### Calculated Fermi velocity and mean nearest-neighbour distance of crystals of space group I4/mmm that contain silver

For 11 crystals of space group I4/mmm that contain silver, the Fermi velocity and mean nearest-neighbour distance were calculated with PBEsol using GPAW, and the results are collected below.

| crystal | mean Fermi velocity (×10⁵ m/s) | mean nearest-neighbour distance (Å) |
|---|---|---|
| AgPb3 | 10.024 | 3.3364 |
| In3Ag | 12.767 | 3.1527 |
| AgSn2 | 9.803 | 3.0109 |
| In2Ag | 12.176 | 2.9893 |
| YAg2 | 5.738 | 2.9775 |
| Ga2Ag | 10.922 | 2.8620 |
| Al3Ag | 13.306 | 2.8561 |
| LiAg3 | 10.747 | 2.8212 |
| TiAg3 | 2.935 | 2.8177 |
| CuAg3 | 12.456 | 2.7939 |
| NiCu2Ag | 5.697 | 2.5849 |

Compared across the table, Fermi velocity and mean nearest-neighbour distance follow no evident pattern. The highest Fermi velocity in the table belongs to Al3Ag (13.306 ×10⁵ m/s), the lowest Fermi velocity to TiAg3 (2.935 ×10⁵ m/s).